We computed the densities of states near the Fermi level of 9 crystals of space group R3m with RPBE in VASP. The values are listed below. The crystal structures used here had been relaxed beforehand with PBEsol. The mean atomic mass is given for reference. It depends only on the formula and was not computed.

| crystal | mean atomic mass (u) | DOS within 0.2 eV of the Fermi level (states/eV per atom) |
|---|---|---|
| Mn2NiAuSb2 | 101.51 | 0.260 |
| GeSn | 95.67 | 0.155 |
| Mn2NiAgSb2 | 86.66 | 0.296 |
| Mn2NiCuSb2 | 79.27 | 0.367 |
| TaSiC2 | 58.26 | 0.382 |
| Li4In2CoCu | 47.48 | 0.537 |
| Zr2Ti2MoC5 | 43.42 | 0.253 |
| FeRuAs2O6 | 40.28 | 0.654 |
| Ti2NbVN4 | 36.95 | 0.501 |

In most cases, a higher mean atomic mass goes together with a lower density of states near the Fermi level. The trend does not hold for Mn2NiCuSb2 and Zr2Ti2MoC5. Although Mn2NiCuSb2 has the higher mean atomic mass of the two (79.27 u against 43.42 u), its density of states near the Fermi level is higher than that of Zr2Ti2MoC5 (0.367 states/eV per atom against 0.253 states/eV per atom). The density of states near the Fermi level is highest for FeRuAs2O6 (0.654 states/eV per atom) and lowest for GeSn (0.155 states/eV per atom). The density of states near the Fermi level decreases at each step of the series Mn2NiCuSb2 0.367 states/eV per atom, Mn2NiAgSb2 0.296 states/eV per atom, Mn2NiAuSb2 0.260 states/eV per atom, in which one element moves down its group while the rest stays the same.